PBE+D3(BJ) calculations in the unnamed code give the outward shift of the neighbours, maximum shift of a host atom and maximum gap near the Fermi level shown below for 12 point defects in crystals that contain selenium.

\begin{tabular}{lrrrrr}
\hline
crystal & crystal structure & defect & mean outward shift of neighbours (Å) & max. shift of a host atom (Å) & max. gap near the Fermi level (eV) \\
\hline
Sn2SeS3 & Cm & Sn vacancy (next to 5 S and 1 Se), +0.75\% biaxial strain in the (100) plane, cell of 35 atoms & 0.22 & 1.125 & 0.61 \\
In2TeSe & Cm & Te-on-Se antisite (site 4 of 4), cell of 32 atoms & 0.09 & 0.116 & 0.40 \\
Mo4SeS7 & P3m1 & Se-on-Mo antisite (site 2 of 4), cell of 48 atoms & 0.07 & 0.120 & 0.45 \\
In4TeSe2S & P3m1 & Se-on-S antisite (site 1 of 2), cell of 48 atoms & 0.06 & 0.058 & 0.21 \\
Bi4Te3Se3 & Pm & Bi vacancy (site 3 of 8), cell of 39 atoms & -0.01 & 0.916 & 0.23 \\
WSeS & P3m1 & S-on-Se antisite (site 4 of 4), cell of 36 atoms & -0.03 & 0.031 & 0.64 \\
WMoSe2S2 & P3m1 & S-on-Se antisite (site 3 of 4), cell of 36 atoms & -0.03 & 0.032 & 0.43 \\
Bi4Te2Se & R-3m & Bi-on-Te antisite, cell of 28 atoms & -0.06 & 0.107 & 0.21 \\
BiSbTe2Se & P1 & Bi vacancy (next to 2 Se and 4 Te), cell of 29 atoms & -0.09 & 0.363 & 0.33 \\
BiSb5Te6Se3 & Cm & Te vacancy (site 5 of 6), cell of 44 atoms & -0.16 & 0.317 & 0.24 \\
BiSb3Te5Se & R3m & Te vacancy (site 3 of 5), cell of 29 atoms & -0.22 & 0.246 & 0.26 \\
SiSe2 & Ibam & Si vacancy, cell of 35 atoms & -0.40 & 0.746 & 1.25 \\
\hline
\end{tabular}

Of all entries, the Sn vacancy in Sn2SeS3 has the largest maximum shift of a host atom, at 1.125 Å, and the S-on-Se antisite in WSeS the smallest, at 0.031 Å. Here the maximum gap near the Fermi level and the maximum shift of a host atom are not clearly related.